## Computed substitution energy and change in volume per atom across point defects in crystals that contain carbon

Calculations with MACE at the MACE-MPA-0 level have now been completed for 19 point defects in crystals that contain carbon, and the table gives their substitution energy and change in volume per atom.

| crystal | crystal structure | defect | substitution energy (eV) | change in volume (%) |
|---|---|---|---|---|
| HfTi2C3 | P-3m1 | Na-doped, cell of 24 atoms | 6.352 | 0.333 |
| Re2C | P6_3/mmc | Ag-doped, cell of 24 atoms | 2.673 | 0.258 |
| HfTiCN | P4/mmm | Bi-doped, cell of 32 atoms | 7.589 | 3.167 |
| In2CO | P3m1 | Cl-doped, cell of 36 atoms | 1.837 | 3.167 |
| SrHfC3N6 | R3 | Sc-doped, cell of 44 atoms | -0.025 | -4.534 |
| Si4Ge3C | Cm | N-doped, cell of 32 atoms | -1.439 | 1.627 |
| HfSiC2 | R3m | Al-doped, cell of 28 atoms | 0.031 | 1.388 |
| Ni3C | R-3c | Au-doped, cell of 32 atoms | 1.603 | 2.538 |
| Ti4C3N | Pm-3m | O-doped, cell of 32 atoms | -2.047 | 0.085 |
| LaB4C2 | Amm2 | Cl-doped, cell of 28 atoms | 2.536 | 13.897 |
| Ti3AlC | Pm-3m | Zr-doped, cell of 40 atoms | 0.430 | 1.305 |
| Zr3TaAl2C2 | P3m1 | O-doped, cell of 32 atoms | -3.212 | -0.736 |
| WSiC2 | P3m1 | N-doped, cell of 36 atoms | -1.572 | -1.240 |
| Hf2TiCN2 | P3m1 | P-doped, cell of 24 atoms | 1.064 | 2.998 |
| Hf8C5 | R-3m | O-doped, cell of 26 atoms | -3.669 | -0.938 |
| Hf4C3N | P4/mmm | O-doped, +1.6% biaxial strain in the (001) plane, cell of 32 atoms | -1.702 | -0.019 |
| Zr2CN | P-3m1 | Cl-doped, cell of 36 atoms | 0.306 | 1.775 |
| Ti4AlGaC2 | P-6m2 | B-doped, cell of 32 atoms | 1.461 | 0.885 |
| GaMo2C | P6_3/mmc | Si-doped, cell of 32 atoms | 0.024 | -1.237 |

Looking across the table, change in volume per atom and substitution energy tend to rise together, although the trend is not strict. For P-doped Hf2TiCN2 and Na-doped HfTi2C3, things go the other way: P-doped Hf2TiCN2 leads in change in volume per atom with 2.998 % against 0.333 %, but its substitution energy is lower, at 1.064 eV compared with 6.352 eV. For the rest of the table the mean substitution energy is -0.201 eV, whereas the 6 crystals that contain titanium average 2.475 eV.